Refractive index and mean nearest-neighbour distance of crystals that contain bromine

r2SCAN+D3(BJ) calculations in the unnamed plane-wave code supplied the refractive index and mean nearest-neighbour distance of the 9 crystals that contain bromine in the following table. Mean atomic masses were obtained from the formulae rather than computed.

```
crystal                 long-wavelength refractive index  mean nearest-neighbour distance (Å)  mean atomic mass (u)
BeBr2 (Ibam)                                       1.723                                2.188                 56.27
SnAs2H22C16Br6F2 (P-1)                             1.726                                1.385                 20.41
Be2IBr3 (Cm)                                       1.757                                2.227                 64.11
Be2I3Br (Cm)                                       1.846                                2.305                 79.77
ScBr2Cl (Pm)                                       1.880                                2.614                 60.05
Ag4BrCl3 (P-43m)                                   1.922                                2.589                 77.22
Ag4Br3Cl (P-43m)                                   1.984                                2.618                 88.33
LaBr2Cl (Pm)                                       2.002                                3.023                 83.54
AgBr (zinc blende)                                 2.012                                2.684                 93.89
```

Of the crystals in the table, AgBr has the highest refractive index, at 2.012, and BeBr2 the lowest, at 1.723. The refractive index and the mean nearest-neighbour distance broadly go together: crystals whose refractive index is higher mostly have a larger mean nearest-neighbour distance. A departure from this is found for SnAs2H22C16Br6F2 and BeBr2. Although the refractive index of SnAs2H22C16Br6F2 is higher (1.726 versus 1.723), its mean nearest-neighbour distance is smaller (1.385 Å versus 2.188 Å). BeBr2 and SnAs2H22C16Br6F2 are close in refractive index, at 1.723 and 1.726, yet distinctly apart in mean nearest-neighbour distance, at 2.188 Å and 1.385 Å.